**A comparison of density of states near the Fermi level and net spin moment per atom among crystals that contain oxygen**

The table below lists the density of states near the Fermi level and net spin moment per atom of 14 crystals that contain oxygen, calculated with revPBE in GPAW. The structures were not relaxed with the method used for these calculations. They come from an earlier relaxation with PBEsol.

\begin{tabular}{lrrr}
\hline
crystal & structure & DOS within 0.2 eV of the Fermi level (states/eV per atom) & net moment per atom (μB) \\
\hline
MnZnO2 & P3m1 & 0.10 & 1.2 \\
SrCaMn2O5 & Pmmm & 0.12 & 0.8 \\
MnO2 & P4\_2/mnm & 0.17 & 0.0 \\
BaFe2PbO6 & P4/mmm & 0.23 & 0.7 \\
VSn2SbO6 & Pmm2 & 0.23 & 0.1 \\
Sr2VSbO6 & P4/mmm & 0.24 & 0.2 \\
VPb2SbO6 & Pmm2 & 0.29 & 0.1 \\
MnFeSb2O6 & R3 & 0.33 & 0.1 \\
HfVO4 & P4/mmm & 0.33 & 0.2 \\
VO2 & P4\_2/mnm & 0.47 & 0.3 \\
BaZrFe2O6 & P4/mmm & 0.53 & 0.5 \\
VInO3 & R3c & 0.60 & 0.4 \\
GaCoO3 & cubic perovskite & 0.72 & 0.3 \\
Fe3SbO6 & R3 & 0.73 & 0.4 \\
\hline
\end{tabular}

MnZnO2 and Fe3SbO6 mark the lower and upper limits of the density of states near the Fermi level, with 0.10 states/eV per atom and 0.73 states/eV per atom respectively. We see no consistent pattern linking density of states near the Fermi level to net spin moment per atom among these crystals. The 4 crystals that contain manganese have a mean density of states near the Fermi level of 0.18 states/eV per atom, compared with 0.44 states/eV per atom for the rest.